We consider 11 crystals of three elements. For each of them, effective hole mass, effective electron mass and bulk modulus were calculated with rVV10, using the unnamed code.

```
crystal    structure  hole mass (mₑ)  electron mass (mₑ)  bulk modulus (GPa)
TeH8C13         P2/c             2.3                5.18               12.30
GeSn3I8         R-3m             0.8                0.30               16.96
Ga2Se2S3        C2/m             0.3                0.20               25.52
Ga4Te3S           Cm             0.3                0.31               26.95
Ge2SeS        P2_1/c             0.5                0.33               28.87
ZrSn3S8        P-3m1             0.7                0.54               37.12
InSbSe3          R3m             0.4                0.24               37.68
Zn2Al2Se5      P-3m1             0.6                0.28               41.36
Sc2Ge2S5       P-3m1             0.6                0.38               46.43
Pt3SnS8        P-3m1             0.5                0.43               48.33
NiPtO4         P-3m1             2.2                1.05               78.54
```

Now we compare the effective electron mass with the bulk modulus. In this table, no clear relation between them can be seen. The highest bulk modulus in the table belongs to NiPtO4, at 78.54 GPa. The lowest belongs to TeH8C13, at 12.30 GPa.